Maximum gap near the Fermi level and maximum atomic spin moment of point defects in crystals that contain sulfur

Below are calculated maximum gap near the Fermi level and maximum atomic spin moment for 6 point defects in crystals that contain sulfur. Method: PW91, program: SIESTA 5.4.2. The crystal structures were relaxed with r2SCAN beforehand.

| crystal | crystal structure | defect | max. gap near the Fermi level (eV) | max. spin moment of an atom (μB) |
|---|---|---|---|---|
| KPH2SO3 | Cm | H vacancy, cell of 31 atoms | 4.634 | 0.5 |
| Mg3SeS2 | P3m1 | P-doped, cell of 24 atoms | 2.375 | 0.6 |
| CsCSN | Pnma | Al-doped, cell of 32 atoms | 1.982 | 0.8 |
| Na3SbSeS3 | R3m | Mo-doped, cell of 32 atoms | 1.323 | 0.7 |
| Rb2MnS2 | Ibam | Cu-doped, cell of 30 atoms | 1.123 | 4.3 |
| Ag10SbPS8 | Cm | Cu interstitial, cell of 41 atoms | 0.497 | 0.3 |

There is no clear trend linking maximum gap near the Fermi level to maximum atomic spin moment among these crystals. The largest maximum atomic spin moment belongs to Cu-doped Rb2MnS2 (4.3 μB), the smallest to the Cu interstitial in Ag10SbPS8 (0.3 μB).